The table covers 11 crystals of space group P3m1. For each one it lists the mean nearest-neighbour distance and band gap, as calculated in GPAW 26.7.0 with PBEsol+D3.

```
crystal   mean nearest-neighbour distance (Å)  band gap (eV)
ZnCdSe2                                 2.466          0.742
SiGe5Sn2                                2.483          0.000
Ga3InSe4                                2.490          0.516
In4Se3S                                 2.596          0.467
Al4Se3S                                 2.409          0.974
Ga4Se3S                                 2.421          0.941
Al3SbAs2                                2.480          0.662
CdZnS2                                  2.351          1.390
AlGaInP3                                2.388          0.923
Ga3AsP2                                 2.375          1.218
AlGaInN3                                1.953          0.745
```

The largest mean nearest-neighbour distance in the table belongs to In4Se3S, at 2.596 Å, and the smallest to AlGaInN3, at 1.953 Å. Here mean nearest-neighbour distance and band gap tend to go in opposite directions: where the mean nearest-neighbour distance is larger, the band gap is mostly smaller. A counterexample is Al4Se3S, which has a larger mean nearest-neighbour distance than AlGaInN3 (2.409 Å against 1.953 Å) and still a band gap that is larger (0.974 eV against 0.745 eV).